Results of a calculation of density of states near the Fermi level and work function for films that contain titanium

The table below lists the density of states near the Fermi level and work function of 9 films that contain titanium, all of which were calculated with r2SCAN in VASP. All calculations start from crystal structures that had been relaxed beforehand with PBEsol.

| crystal | crystal structure | film | DOS within 0.2 eV of the Fermi level (states/eV per atom) | work function (eV) |
|---|---|---|---|---|
| TiAl(11-20) | WC type | 10.0 Å | 0.693 | 3.49 |
| Ti4CN3(010) | C2/m | 4.5 Å | 0.386 | 3.48 |
| ZrTi2N3(010) | Immm | 4.4 Å | 0.509 | 2.53 |
| Ti2Al3Co(110) | P4mm | 6.1 Å | 0.961 | 4.16 |
| Ti2N(001) | rutile | 7.5 Å | 0.831 | 3.14 |
| Zr2Hf3TiN6(100) | C2/m | 9.5 Å | 0.433 | 3.11 |
| Ti2CN(10-10) | R-3m | 5.2 Å | 0.577 | 4.02 |
| TiNiS2(010) | Imm2 | 16.9 Å | 0.451 | 4.93 |
| Ti2Mo2CN3(100) | Imm2 | 7.2 Å | 0.470 | 3.67 |

At the upper end of the density of states near the Fermi level values stands Ti2Al3Co(110) with 0.961 states/eV per atom, and at the lower end stands Ti4CN3(010) with 0.386 states/eV per atom. Sorting the crystals by work function does not bring their density of states near the Fermi level into any recognizable order.